## Calculated change in volume per atom, distance to the site's neighbours and density of states near the Fermi level of point defects in crystals that contain platinum

Here you will find 14 point defects in crystals that contain platinum with their change in volume per atom, distance to the site's neighbours and density of states near the Fermi level, each value calculated using PBEsol as implemented in CP2K 2026.2.

| crystal | crystal structure | defect | change in volume (%) | mean distance to neighbours (Å) | DOS within 0.4 eV of the Fermi level (states/eV per atom) |
|---|---|---|---|---|---|
| NiPt3Si4 | Pm | 25% As | 4.17 | 2.65 | 0.34 |
| AlCuPt2 | P4/mmm | 25% Ag | 2.42 | 2.75 | 0.21 |
| Pt4Si3Ge | Pm | 16.7% As | 2.16 | 2.72 | 0.30 |
| PdPt3Si2Ge2 | Pm | 25% As | 1.98 | 2.62 | 0.30 |
| Pt3IrSi4 | Pm | 25% Ga | 1.76 | 2.62 | 0.18 |
| PtSn2 | fluorite | Au-doped, cell of 24 atoms | 1.29 | 2.90 | 0.40 |
| Pt3SiGe | Cmcm | Sn-doped, cell of 30 atoms | 1.28 | 2.70 | 0.32 |
| Co2NiPtSi4 | Pm | 12.5% Al | 0.97 | 2.51 | 0.35 |
| Pt | fcc | Lu-doped, cell of 36 atoms | 0.89 | 2.79 | 1.38 |
| PdPt3Si3Ge | Pm | 8.33% As, +1.5% biaxial strain in the (100) plane | 0.67 | 2.68 | 0.30 |
| PtSb2 | Pa-3 | Sn-doped, cell of 24 atoms | 0.11 | 2.76 | 0.25 |
| Ga2Pt | I4/mmm | 6.25% Zn, −0.8% biaxial strain in the (001) plane | -0.19 | 2.60 | 0.38 |
| Pt2SiGe | Pmn2_1 | 25% Ga | -0.86 | 2.68 | 0.23 |
| PtTe2 | CdI2 type | Fe-doped, cell of 27 atoms | -1.65 | 2.58 | 0.43 |

At 2.90 Å, Au-doped PtSn2 tops the table in distance to the site's neighbours, while Co2NiPtSi4 with 12.5% Al sits at the bottom with 2.51 Å. If you sort the entries by change in volume per atom, the distance to the site's neighbours does not follow any clear pattern.